Below are the mean nearest-neighbour distance and transverse speed of sound of 9 crystals of two elements. Each value comes from a PET-OMAD-S calculation carried out in UPET 0.3.1.

```
crystal            mean nearest-neighbour distance (Å)  transverse speed of sound (km/s)
RuC2 (Pmmn)                                      1.682                               4.5
AlP (zinc blende)                                2.369                               4.3
NbAl12 (Im-3)                                    2.747                               3.3
CdO (rock salt)                                  2.349                               2.4
YPd3 (Cu3Au type)                                2.868                               2.4
WAs (I4_1md)                                     2.544                               2.3
Nb3W (Fm-3m)                                     2.806                               1.7
LaSe (rock salt)                                 3.010                               1.7
LiPb (CsCl type)                                 3.039                               1.3
```

On the whole, the transverse speed of sound is lower where the mean nearest-neighbour distance is larger, although the rule is not strict. Not every pair fits, however. Compared with CdO, NbAl12 has the larger mean nearest-neighbour distance, 2.747 Å against 2.349 Å, and still its transverse speed of sound of 3.3 km/s is higher than the 2.4 km/s of CdO.